The table below lists the electron affinity, ionisation energy and band gap of 17 films that contain phosphorus, all calculated with HSE06 in VASP. The geometries used here come from an earlier relaxation with PBEsol.

| crystal | crystal structure | film | electron affinity (eV) | ionisation energy (eV) | band gap (eV) |
|---|---|---|---|---|---|
| Al2Ga2InP5(100) | I-4m2 | 5.9 Å | 4.88 | 5.7 | 0.8 |
| Ga2InSb2P(100) | I-4m2 | 8.5 Å | 3.97 | 4.8 | 0.8 |
| Ga2SbP(110) | – | 9 Å, P at the surface | 4.15 | 5.2 | 1.1 |
| Al2GaP3(11-20) | P3m1 | 5.8 Å | 4.95 | 6.1 | 1.1 |
| Al3As2P(100) | I-4m2 | 9.9 Å | 4.46 | 5.9 | 1.4 |
| GaBP2(11-20) | P3m1 | 7.0 Å | 3.93 | 5.6 | 1.6 |
| SrCaPBr(110) | P4/mmm | 6.1 Å | 2.19 | 3.9 | 1.7 |
| GaIn2As2P(11-20) | P3m1 | 8.3 Å | 3.62 | 5.4 | 1.8 |
| Al5InP6(010) | Cm | 17.6 Å | 4.29 | 6.1 | 1.8 |
| InP(10-10) | wurtzite | 7.2 Å | 3.64 | 5.6 | 1.9 |
| Al3AsP2(100) | – | 8 Å, As at the surface | 4.12 | 6.2 | 2.0 |
| Ga3SbAsP(11-20) | P3m1 | 4.1 Å | 3.47 | 5.6 | 2.1 |
| KNaZn2P2(11-20) | – | 8 Å, Na at the surface | 2.86 | 5.1 | 2.2 |
| AlInAsP(11-20) | P3m1 | 8.2 Å | 3.54 | 5.9 | 2.3 |
| AlGaPN(11-20) | P3m1 | 6.9 Å | 3.30 | 5.7 | 2.4 |
| Zn7Al7As2P5S7(11-20) | – | 13 Å, As at the surface | 3.79 | 6.3 | 2.5 |
| Ga2PN(100) | Pmn2_1 | 7.0 Å | 3.21 | 6.2 | 3.0 |

There is a tendency, rather than a strict rule, for a larger band gap to accompany a smaller electron affinity. Compare Zn7Al7As2P5S7(11-20) with SrCaPBr(110). The band gap is 2.5 eV for Zn7Al7As2P5S7(11-20) and 1.7 eV for SrCaPBr(110), so Zn7Al7As2P5S7(11-20) has the larger band gap, but its electron affinity is larger: 3.79 eV against 2.19 eV. If we separate out the 8 crystals that contain aluminium, their mean electron affinity comes to 4.17 eV, compared with 3.45 eV for the rest. The electron affinity ranges from 2.19 eV for SrCaPBr(110) up to 4.95 eV for Al2GaP3(11-20).